We consider 7 crystals of space group I4/mmm. Their elastic constant C44 and minimum optical phonon frequency, given in the table, are results of MACE-MPA-0 calculations carried out in MACE 0.3.16.

| crystal | C44 (GPa) | min. optical phonon at Γ (cm⁻¹) |
|---|---|---|
| Sr3Ru2Br2O5 | 15.91 | -168.61 |
| NaYBi | 17.42 | 44.91 |
| NaIn2 | 10.90 | 56.61 |
| Mn3Cd2O5 | 59.13 | 68.94 |
| Ba3Ru2O7 | 47.27 | 69.39 |
| Nb8Sn | 28.19 | 81.06 |
| Al3Cu4 | 79.25 | 100.46 |

Among these crystals, Al3Cu4 has the highest elastic constant C44 and NaIn2 the lowest. A general tendency may be observed here: the higher the elastic constant C44, the higher, as a rule, the minimum optical phonon frequency. The tendency does not hold in every case. Compare Mn3Cd2O5 and Nb8Sn: the former has the higher elastic constant C44 (59.13 GPa against 28.19 GPa), but its minimum optical phonon frequency is lower (68.94 cm⁻¹ against 81.06 cm⁻¹).

Where the table lists a negative phonon frequency, the frequency is in fact imaginary. We conclude that the structure, as given, is not stable.